Crystals that contain lithium and their calculated band gap and mean nearest-neighbour distance

Calculations with HISS in the unnamed plane-wave code give the band gap and mean nearest-neighbour distance for the 7 crystals that contain lithium in the table below. We include the mean atomic mass for reference. It comes from the chemical formula, not from the calculations.

```
crystal      structure  band gap (eV)  mean nearest-neighbour distance (Å)  mean atomic mass (u)
Li3AlGa2O6       P-31m           7.77                               1.9847                 23.60
LiNbO3             R3c           5.90                               1.9022                 29.57
KLiNb2O6            R3           4.78                               1.9621                 32.78
LiNi2Ge        Heusler           0.00                               2.4165                 49.24
Li3CoNi5Ge3       Imm2           0.00                               2.3807                 49.26
LiPt8           I4/mmm           0.00                               2.6771                174.18
LiAu8           I4/mmm           0.00                               2.8462                175.86
```

Of all the crystals in the table, LiAu8 has the largest mean nearest-neighbour distance, 2.8462 Å, and LiNbO3 the smallest, 1.9022 Å. If we compare two crystals, the one with the higher mean atomic mass will in most cases also have the larger mean nearest-neighbour distance. LiNbO3 and Li3AlGa2O6 go against the tendency. Although the mean atomic mass of LiNbO3 is higher (29.57 u versus 23.60 u), its mean nearest-neighbour distance is smaller than that of Li3AlGa2O6 (1.9022 Å versus 1.9847 Å).